Crystals that contain palladium: density and mean nearest-neighbour distance

Calculated with rVV10 in the unnamed code, the density and mean nearest-neighbour distance of 16 crystals that contain palladium are collected in the table below.

```
crystal,density (g/cm³),mean nearest-neighbour distance (Å)
PdSe2 (CdI2 type),6.950,2.58
PdPtS4O10 (P-1),4.157,1.62
HfVPd3Se10 (Cm),6.676,2.55
PdSe2 (P6_3/mmc),6.687,2.60
PdSe2O5 (C2/c),4.828,1.78
PdN2O6 (P2_1/c),3.457,1.35
CdPdSb3 (I4mm),7.615,2.90
HfVPd3S10 (Cm),4.912,2.41
Ti2ZnPd (P4/mmm),6.973,2.74
PdSeS (Pca2_1),5.641,2.32
HfPdPbO4 (I4mm),9.206,2.05
PdIClO8 (R3),4.044,1.71
PdSe2 (P2_1/c),6.423,2.48
Pd2TeSeS2 (P2_1),5.900,2.38
HfPdSe4 (P2/m),7.004,2.62
ZnFe2Pd (P4/mmm),8.580,2.61
```

The mean nearest-neighbour distance and the density tend to rise together: crystals with a larger mean nearest-neighbour distance mostly show a higher density. Compare PdSe2 (P6_3/mmc) and HfPdPbO4. Although the mean nearest-neighbour distance of PdSe2 (P6_3/mmc) is larger (2.60 Å against 2.05 Å), its density (6.687 g/cm³) is lower than the 9.206 g/cm³ of HfPdPbO4. The 5 crystals that contain oxygen have a mean density of 5.138 g/cm³, the others one of 6.669 g/cm³. The density ranges from 3.457 g/cm³ for PdN2O6 to 9.206 g/cm³ for HfPdPbO4. Calculations of this kind do not show whether all of these crystals can be made, and some exist only on paper.